Table of band gap and bulk modulus for crystals that contain sulfur

For 6 crystals that contain sulfur we calculated the band gap and bulk modulus with PBE, using GPAW, and the results are collected in the following table.

| crystal | structure | band gap (eV) | bulk modulus (GPa) |
|---|---|---|---|
| Cd4Te3S | P-43m | 0.50 | 37.6 |
| GeS | R3m | 0.49 | 38.3 |
| Li2ScBiS4 | C2/m | 1.59 | 43.4 |
| Cu2S | antifluorite | 0.00 | 96.5 |
| WS3 | ReO3 type | 0.00 | 96.5 |
| Zr3TeS2 | R32 | 0.00 | 114.0 |

As a rule of thumb for this table, the band gap is smaller in crystals whose bulk modulus is higher. Li2ScBiS4 and Cd4Te3S go against this. Although Li2ScBiS4 has the higher bulk modulus of the two, 43.4 GPa against 37.6 GPa, its band gap is larger, 1.59 eV against 0.50 eV.